Density, band gap and lattice parameter c of crystals of space group P2_1/c

The table lists the density, band gap and lattice parameter c of 12 crystals of space group P2_1/c, calculated with vdW-DF-cx in SIESTA.

```
crystal,density (g/cm³),band gap (eV),c (Å)
CoAgSb4,7.922,0.000,6.40
CoAgBi4,10.827,0.000,6.58
CoAgP4,5.347,0.000,5.64
CoAgAs4,7.199,0.000,5.97
GeSnO4,6.889,0.487,4.99
TiSiO4,4.225,1.472,5.18
SnSiO4,5.779,1.559,5.31
Li2ZnO2,3.573,2.258,5.13
SiGeO4,5.160,2.429,5.15
HfSiO4,7.434,3.067,5.30
ZrO2,5.841,3.588,5.27
ZrHfO4,7.295,3.591,5.82
```

The data show a tendency for the lattice parameter c to be larger in crystals whose density is higher. GeSnO4 and CoAgP4 run counter to this trend. The density is 6.889 g/cm³ for GeSnO4 and 5.347 g/cm³ for CoAgP4, whereas the lattice parameter c is 4.99 Å and 5.64 Å, so that the lattice parameter c of GeSnO4 is smaller despite its higher density.

Likewise, HfSiO4 has a higher density than CoAgAs4 (7.434 g/cm³ and 7.199 g/cm³, respectively), while the lattice parameter c of HfSiO4 (5.30 Å) is smaller than that of CoAgAs4 (5.97 Å). The density of CoAgBi4, 10.827 g/cm³, is the highest density in the set. At the other end lies Li2ZnO2, with 3.573 g/cm³.